**Values of density, mean nearest-neighbour distance and formation energy calculated for crystals of space group Amm2**

For 13 crystals of space group Amm2, the density, mean nearest-neighbour distance and formation energy were calculated with r2SCAN+D3(BJ). The calculations were performed with VASP, and the results are collected in the table. The mean atomic mass is given for reference and is derived from the chemical formula alone.

| crystal | density (g/cm³) | mean nearest-neighbour distance (Å) | formation energy (eV/atom) | mean atomic mass (u) |
|---|---|---|---|---|
| MgCd2SnO4 | 6.0 | 2.0470 | -1.56 | 54 |
| InB5P2N4 | 3.1 | 1.5827 | 0.05 | 24 |
| B6AsN5 | 2.9 | 1.4876 | -0.72 | 17 |
| Al3PN2 | 2.1 | 1.9271 | -0.39 | 23 |
| Al2PN | 2.5 | 1.9611 | -0.44 | 25 |
| Ge7C | 5.4 | 2.2376 | 0.33 | 65 |
| B6SbN5 | 3.4 | 1.5044 | -0.36 | 21 |
| WMoSe4 | 8.0 | 2.5269 | -0.68 | 99 |
| MgZn2CdO4 | 5.2 | 1.9829 | -1.81 | 41 |
| SiGe7 | 5.0 | 2.4225 | 0.01 | 67 |
| AlBAsN | 3.3 | 1.6639 | -0.65 | 32 |
| NbAlF8 | 3.5 | 1.7627 | -3.42 | 27 |
| B6PN5 | 2.3 | 1.4802 | -0.90 | 14 |

In general, a higher mean atomic mass is accompanied by a larger mean nearest-neighbour distance. This trend is not followed by AlBAsN and Al3PN2. For AlBAsN, the mean atomic mass is 32 u and the mean nearest-neighbour distance is 1.6639 Å, while for Al3PN2 they are 23 u and 1.9271 Å. Thus the mean atomic mass of AlBAsN is higher, but its mean nearest-neighbour distance is smaller.